Crystals of two elements: volume per atom, refractive index and density

For 6 crystals of two elements we now have volume per atom, refractive index and density, calculated at the PBE level in the unnamed plane-wave code. They are all in the table.

```json
[
  {"crystal": "GaN", "structure": "zinc blende", "volume per atom (Å³)": 11.763, "long-wavelength refractive index": 2.5, "density (g/cm³)": 5.91},
  {"crystal": "ZnS", "structure": "R3m", "volume per atom (Å³)": 20.171, "long-wavelength refractive index": 2.4, "density (g/cm³)": 4.01},
  {"crystal": "InCl", "structure": "Cmcm", "volume per atom (Å³)": 31.348, "long-wavelength refractive index": 2.4, "density (g/cm³)": 3.98},
  {"crystal": "AlN", "structure": "P6_3/mmc", "volume per atom (Å³)": 9.958, "long-wavelength refractive index": 2.2, "density (g/cm³)": 3.42},
  {"crystal": "LiI", "structure": "wurtzite", "volume per atom (Å³)": 33.422, "long-wavelength refractive index": 1.8, "density (g/cm³)": 3.33},
  {"crystal": "TiO2", "structure": "C222_1", "volume per atom (Å³)": 24.643, "long-wavelength refractive index": 1.8, "density (g/cm³)": 1.79}
]
```

Roughly speaking, density follows refractive index: a higher refractive index mostly goes with a higher density.